**Electron affinity, band gap and ionisation energy for a set of films that contain indium**

This entry covers 8 films that contain indium. Their electron affinity, band gap and ionisation energy were calculated with PBE+D4, using CP2K. The crystal structures had been relaxed with PBE before these calculations.

| crystal | crystal structure | film | electron affinity (eV) | band gap (eV) | ionisation energy (eV) |
|---|---|---|---|---|---|
| LuInO3(100) | C2/m | 11.7 Å | 4.24 | 1.93 | 6.2 |
| In2AsP(11-20) | R3m | 6.4 Å | 4.37 | 0.64 | 5.0 |
| Ga2InAsP2(100) | Imm2 | 4.0 Å | 3.68 | 1.80 | 5.5 |
| AlIn2N3(100) | Cmc2_1 | 15.4 Å | 4.40 | 0.80 | 5.2 |
| CuInS2(110) | I-42d | 3.9 Å | 4.00 | 1.35 | 5.4 |
| InCuSe2(110) | I-42d | 4.2 Å | 4.05 | 1.19 | 5.2 |
| InN(110) | zinc blende | 5.3 Å | 4.57 | 0.58 | 5.1 |
| In2SbAs(100) | Pmn2_1 | 4.5 Å | 3.66 | 1.24 | 4.9 |

Sorting by ionisation energy roughly sorts by band gap in the same direction. The match is not exact. AlIn2N3(100) has a higher ionisation energy than In2SbAs(100), at 5.2 eV against 4.9 eV. Yet its band gap is smaller, at 0.80 eV against 1.24 eV. The ionisation energy ranges from 4.9 eV for In2SbAs(100) to 6.2 eV for LuInO3(100).